## Calculated mean nearest-neighbour distance and formation energy for crystals of two elements

For 11 crystals of two elements, the table gives the mean nearest-neighbour distance and formation energy as calculated with MACE-MPA-0 in MACE. The mean atomic mass is not a result of the calculations. It follows directly from the formula.

\begin{tabular}{lrrrr}
\hline
crystal & structure & mean atomic mass (u) & mean nearest-neighbour distance (Å) & formation energy (eV/atom) \\
\hline
TiO2 & Pnma & 26.62 & 1.871 & -3.21 \\
SiO2 & Pnma & 20.03 & 1.655 & -2.79 \\
CO2 & R32 & 14.67 & 1.404 & -0.96 \\
Nb2C & Pbcn & 65.94 & 2.187 & -0.51 \\
AlAu & R-3m & 111.98 & 2.723 & -0.29 \\
Ir5Re3 & Pmm2 & 189.97 & 2.709 & -0.14 \\
FeSb & NiAs type & 88.80 & 2.605 & 0.03 \\
Ta4V & Fmmm & 154.95 & 2.741 & 0.03 \\
Co2Rh & C2/m & 73.59 & 2.538 & 0.07 \\
Al3Si & P6\_3/mmc & 27.26 & 2.757 & 0.11 \\
AlC & P6\_3/mmc & 19.50 & 2.033 & 0.41 \\
\hline
\end{tabular}

At the top of the range of mean nearest-neighbour distance is Al3Si with 2.757 Å. At the bottom is CO2 with 1.404 Å. A higher mean atomic mass mostly goes with a larger mean nearest-neighbour distance in this table. Against this tendency, Ir5Re3 has a higher mean atomic mass than Al3Si (189.97 u against 27.26 u) and still a smaller mean nearest-neighbour distance (2.709 Å against 2.757 Å).